The following table reports calculated mean nearest-neighbour distance and formation energy for 10 crystals of space group P-6m2. The calculations were made with PBE+D3(BJ), and GPAW 26.7.0 was used throughout. It should be understood that the mean atomic mass follows from the formula and is not a calculated result.

| crystal | mean atomic mass (u) | mean nearest-neighbour distance (Å) | formation energy (eV/atom) |
|---|---|---|---|
| TiNbS4 | 44.84 | 2.4463 | -1.230 |
| ScIn2Bi2As | 127.91 | 2.7386 | -0.120 |
| HgPbSe2 | 141.43 | 2.7206 | -0.124 |
| NbVO4 | 34.64 | 2.0190 | -2.076 |
| WPF | 77.94 | 2.4092 | -0.369 |
| V2SeS3 | 46.17 | 2.3789 | -0.917 |
| B7SbP8 | 27.83 | 1.8967 | 0.349 |
| TaMo2SnSe8 | 93.61 | 2.6053 | -0.505 |
| NbFeAs2Cl2 | 61.58 | 2.4645 | -0.487 |
| NbReTe2S2 | 99.74 | 2.5874 | -0.562 |

Crystals with a higher mean atomic mass tend, on the whole, to have a larger mean nearest-neighbour distance as well. The tendency does not hold for HgPbSe2 and ScIn2Bi2As. With a mean atomic mass of 141.43 u, HgPbSe2 lies above ScIn2Bi2As at 127.91 u, yet the mean nearest-neighbour distance of HgPbSe2 is smaller, with 2.7206 Å against 2.7386 Å. The values of mean nearest-neighbour distance lie between 1.8967 Å, found for B7SbP8, and 2.7386 Å, found for ScIn2Bi2As.